# Computed density, volume per atom and band gap of crystals of three elements

The table below lists the density, volume per atom and band gap of 12 crystals of three elements. All values were calculated with r2SCAN0 in VASP.

| crystal | structure | density (g/cm³) | volume per atom (Å³) | band gap (eV) |
|---|---|---|---|---|
| Hg2SeS | P-4m2 | 7.8 | 27.216 | 0.9 |
| CdHg2Se3 | Cmc2_1 | 7.2 | 28.724 | 1.3 |
| GaInAs2 | P3m1 | 5.5 | 25.084 | 1.4 |
| CsNa2Bi | Heusler | 4.8 | 33.740 | 1.6 |
| InCuSe2 | I-42d | 5.7 | 24.415 | 1.8 |
| ScRhTe | half-Heusler | 7.5 | 20.256 | 1.9 |
| InAgSe2 | I-42d | 5.7 | 27.757 | 1.9 |
| CsNa2As | Heusler | 3.8 | 28.085 | 2.3 |
| GaInN2 | R-3m | 8.2 | 10.758 | 3.0 |
| CuBSe2 | I-42d | 5.8 | 16.767 | 3.2 |
| ScAlN2 | P-4m2 | 3.4 | 12.262 | 4.3 |
| ScAl3N4 | P-43m | 3.4 | 11.243 | 5.5 |

- CsNa2Bi came out with the largest volume per atom, 33.740 Å³, and GaInN2 with the smallest volume per atom, 10.758 Å³.
- I found that a larger band gap usually went together with a smaller volume per atom.
- CsNa2Bi and Hg2SeS went against this. With 1.6 eV, CsNa2Bi had a larger band gap than Hg2SeS, which had 0.9 eV. Even so, the volume per atom of CsNa2Bi, 33.740 Å³, was larger than that of Hg2SeS, 27.216 Å³.
- The mean volume per atom was 11.421 Å³ for the 3 crystals that contain nitrogen and 25.783 Å³ for the remaining ones.